Maximum gap near the Fermi level, distance to the site's neighbours, change in volume per atom and maximum atomic spin moment in a set of point defects in crystals that contain cadmium

I calculated the maximum gap near the Fermi level, distance to the site's neighbours, change in volume per atom and maximum atomic spin moment of 7 point defects in crystals that contain cadmium with PBE in GPAW 26.7.0 and list the results in the table below.

| crystal | crystal structure | defect | max. gap near the Fermi level (eV) | mean distance to neighbours (Å) | change in volume (%) | max. spin moment of an atom (μB) |
|---|---|---|---|---|---|---|
| CdSnF6 | R-3 | Sb-doped, cell of 32 atoms | 2.9 | 2.037 | 2.20 | 0.24 |
| CsCdF3 | cubic perovskite | 16.7% O | 2.6 | 2.238 | 0.59 | 0.52 |
| CaCdF4 | Pmmn | Ag-doped, cell of 24 atoms | 2.4 | 2.406 | 0.63 | 0.57 |
| CdPtF6 | R-3 | In-doped, cell of 32 atoms | 2.0 | 2.098 | 4.42 | 0.17 |
| ZnCd2S3 | P3m1 | Mn-doped, cell of 24 atoms | 0.9 | 2.454 | 0.50 | 4.17 |
| Li2CdSnS4 | Pmn2_1 | As-doped, cell of 32 atoms | 0.7 | 2.661 | 1.30 | 0.29 |
| MgZn2CdO4 | Amm2 | 25% Ag | 0.4 | 2.234 | −0.31 | 0.30 |

In terms of change in volume per atom, In-doped CdPtF6 (4.42 %) and MgZn2CdO4 with 25% Ag (−0.31 %) mark the two ends of the set. Across the table, the maximum atomic spin moment and the change in volume per atom broadly move in opposite directions. An exception is found for Ag-doped CaCdF4 and MgZn2CdO4 with 25% Ag: the maximum atomic spin moment of Ag-doped CaCdF4 is larger (0.57 μB against 0.30 μB), yet its change in volume per atom is larger (0.63 % against −0.31 %).